**Table of effective hole mass, effective electron mass and volume per atom: crystals that contain nitrogen**

This table holds calculated effective hole mass, effective electron mass and volume per atom for 8 crystals that contain nitrogen. The method is PBE, and the program is GPAW. Unlike the other columns, mean atomic mass is taken from the formula rather than calculated.

```json
[
  {"crystal": "ZnGeN2 (Pna2_1)", "hole mass (mₑ)": 0.45, "mean atomic mass (u)": 41.51, "electron mass (mₑ)": 0.17, "volume per atom (Å³)": 11.777},
  {"crystal": "Hf5GeN8 (R-3m)", "hole mass (mₑ)": 0.63, "mean atomic mass (u)": 76.94, "electron mass (mₑ)": 0.25, "volume per atom (Å³)": 13.026},
  {"crystal": "Ge2SiN4 (R3m)", "hole mass (mₑ)": 0.70, "mean atomic mass (u)": 32.77, "electron mass (mₑ)": 0.38, "volume per atom (Å³)": 9.671},
  {"crystal": "Zr3Sn3N8 (Imm2)", "hole mass (mₑ)": 0.71, "mean atomic mass (u)": 52.99, "electron mass (mₑ)": 0.23, "volume per atom (Å³)": 13.672},
  {"crystal": "HfSi3Ge2N8 (Cm)", "hole mass (mₑ)": 0.63, "mean atomic mass (u)": 37.15, "electron mass (mₑ)": 0.30, "volume per atom (Å³)": 10.030},
  {"crystal": "B2PN (P3m1)", "hole mass (mₑ)": 0.32, "mean atomic mass (u)": 16.65, "electron mass (mₑ)": 0.42, "volume per atom (Å³)": 8.869},
  {"crystal": "InAlN2 (R3m)", "hole mass (mₑ)": 0.32, "mean atomic mass (u)": 42.45, "electron mass (mₑ)": 0.12, "volume per atom (Å³)": 13.232},
  {"crystal": "BN (zinc blende)", "hole mass (mₑ)": 0.52, "mean atomic mass (u)": 12.41, "electron mass (mₑ)": 0.38, "volume per atom (Å³)": 5.943}
]
```

The volume per atom is largest for Zr3Sn3N8, at 13.672 Å³, and smallest for BN, at 5.943 Å³. As mean atomic mass rises, volume per atom mostly rises too. Compare Hf5GeN8 with Zr3Sn3N8. With 76.94 u, Hf5GeN8 has the higher mean atomic mass (against 52.99 u), yet its volume per atom of 13.026 Å³ is smaller than the 13.672 Å³ of Zr3Sn3N8.